Table of ionisation energy, electron affinity and minimum direct gap: films that contain cadmium

This memo covers 19 films that contain cadmium. Their ionisation energy, electron affinity and minimum direct gap were calculated with SIESTA 5.4.2 using LDA, and the results are tabulated below. All structures were first relaxed at the PBEsol level.

```
crystal             crystal structure    film  ionisation energy (eV)  electron affinity (eV)  minimum direct gap (eV)
MgZnCd2O4(11-20)                 P3m1   5.1 Å                     5.7                     4.5                    1.169
MgCdF4(100)                      Cmmm   7.0 Å                     8.7                     5.0                    3.662
CdCu2SiTe4(100)                 I-42m  12.2 Å                     5.3                     4.8                    0.692
Cd2SnO4(010)                     Pbam   5.0 Å                     6.0                     5.1                    0.879
Na2CdSnTe4(100)                 I-42m   4.1 Å                     5.5                     4.3                    1.460
MgZn2CdO4(11-20)                 P3m1   8.3 Å                     5.7                     4.5                    1.235
BaCd2Sb2(10-11)                 P-3m1  11.0 Å                     3.8                     3.3                    0.812
Cd3Hg2Se5(100)                  I-4m2   4.3 Å                     5.8                     4.1                    1.731
ZnCd3Se2S2(010)                    Cm   6.2 Å                     6.1                     4.0                    2.125
MgCdSe2(11-20)                   P3m1   4.3 Å                     6.4                     3.7                    2.685
Zn2Cd3Se2S3(11-20)                R3m   8.1 Å                     6.2                     4.3                    1.874
Cd3HgTe4(010)                      Cm   9.2 Å                     5.4                     3.9                    1.520
CdPb2SeS2(10-10)                P-3m1  10.7 Å                     5.2                     4.6                    0.761
ZnCdSeS(11-20)                   P3m1   6.0 Å                     6.0                     3.8                    2.229
MgCd3Te4(11-20)                   R3m  11.5 Å                     5.5                     3.9                    1.591
ZnCdSe2(010)                       Cm  10.3 Å                     5.9                     4.2                    1.664
CdHgTeS(11-20)                    R3m   8.7 Å                     5.6                     4.5                    1.111
Mg2Zn3CdO6(10-10)                P31m  14.9 Å                     5.8                     4.3                    1.512
ZnCdO2(11-20)                    P3m1   6.8 Å                     6.0                     5.0                    1.023
```

A larger minimum direct gap tends to go with a higher ionisation energy, although not in every case. MgCd3Te4(11-20) and Cd2SnO4(010) are an exception: the minimum direct gap of MgCd3Te4(11-20) is larger (1.591 eV against 0.879 eV), but its ionisation energy of 5.5 eV is lower than that of Cd2SnO4(010) (6.0 eV). At the top of the range for ionisation energy is MgCdF4(100), with 8.7 eV. At the bottom is BaCd2Sb2(10-11), with 3.8 eV.